Table of band gap, ionisation energy and electron affinity for sheets that contain hafnium

The following table gives calculated values for 12 sheets that contain hafnium: the band gap, ionisation energy and electron affinity, obtained with HSE06@PBE in GPAW. The geometry of each crystal was taken from a previous relaxation with r2SCAN+D3(BJ).

| crystal | form | band gap (eV) | ionisation energy (eV) | electron affinity (eV) |
|---|---|---|---|---|
| ZrHf2Se5S | single layer | 1.50 | 6.112 | 4.609 |
| HfSe2 | 2 layers | 1.35 | 5.981 | 4.627 |
| Hf3Se5S | 2 layers | 1.45 | 6.095 | 4.644 |
| ZrHf2Te2S4 | 2 layers | 1.25 | 5.900 | 4.646 |
| Hf2Se3S | single layer | 1.50 | 6.151 | 4.651 |
| ZrHf2Se2S4 | single layer | 1.80 | 6.478 | 4.676 |
| ZrHf3Se8 | 2 layers | 1.30 | 5.981 | 4.685 |
| ZrHfSe4 | 2 layers | 1.29 | 5.998 | 4.713 |
| Zr2Hf3S10 | single layer | 2.20 | 6.949 | 4.750 |
| ZrHf3Se3S5 | single layer | 1.60 | 6.390 | 4.786 |
| ZrHfSe3S | 2 layers | 1.34 | 6.135 | 4.797 |
| HfSeS | 5 layers | 1.41 | 6.222 | 4.814 |

No crystal in the table has a band gap above that of Zr2Hf3S10, which is 2.20 eV, and none has one below that of ZrHf2Te2S4, which is 1.25 eV. Crystals with a larger band gap tend to have a higher ionisation energy as well, though not without exception. The trend does not hold for ZrHf2Se5S and HfSeS. Although ZrHf2Se5S has the larger band gap, 1.50 eV compared with 1.41 eV, its ionisation energy of 6.112 eV is lower than that of HfSeS, 6.222 eV. Likewise, the tendency does not hold for Hf3Se5S and ZrHfSe3S. Hf3Se5S has the larger band gap of the two (1.45 eV, while ZrHfSe3S has 1.34 eV), and yet its ionisation energy (6.095 eV) is lower than that of ZrHfSe3S (6.135 eV).